This table lists the lattice parameter a and density of 15 crystals of space group P4/m. The values were calculated with r2SCAN in VASP. Unlike the other values, the mean atomic mass is not a result of the calculations. It is taken from the formula.

```
crystal,mean atomic mass (u),a (Å),density (g/cm³)
Ga4In3AgS8,62,7.79,4.54
LuYAl4C4,42,6.45,4.64
LaYB4C4,32,5.37,4.84
Li2VBiO6,37,5.32,5.51
LuYB4C4,36,5.32,5.91
Li2BiAsO6,39,5.26,5.98
Al5Ni4Cu,43,6.47,6.03
Li2BiSbO6,44,5.46,6.12
LaLuB4C4,41,5.36,6.27
HfTi5Ga4,70,7.13,6.92
Sr2NbWO6,55,5.67,7.05
HfTi5Ge4,71,6.88,7.15
HfTi5Sn4,89,7.39,7.49
HfNb5B4,69,6.25,8.82
Hf5TiSi4,105,6.90,9.99
```

The mean atomic mass and the density seem to rise together. There may be exceptions to this. The trend does not hold for Ga4In3AgS8 and Li2BiAsO6. Ga4In3AgS8 has a mean atomic mass of 62 u, while Li2BiAsO6 has 39 u. However, Ga4In3AgS8 has a density of 4.54 g/cm³, which is lower than the 5.98 g/cm³ of Li2BiAsO6. Heavier atoms would make Ga4In3AgS8 denser. Its atoms, however, take up more room than those of Li2BiAsO6. The volumes per atom are 22.6 Å³ and 10.9 Å³. Because density is mean atomic mass divided by volume per atom, Ga4In3AgS8 ends up less dense. A mean density of 8.07 g/cm³ is found for the 5 crystals that contain hafnium. The remaining crystals give a mean of 5.69 g/cm³.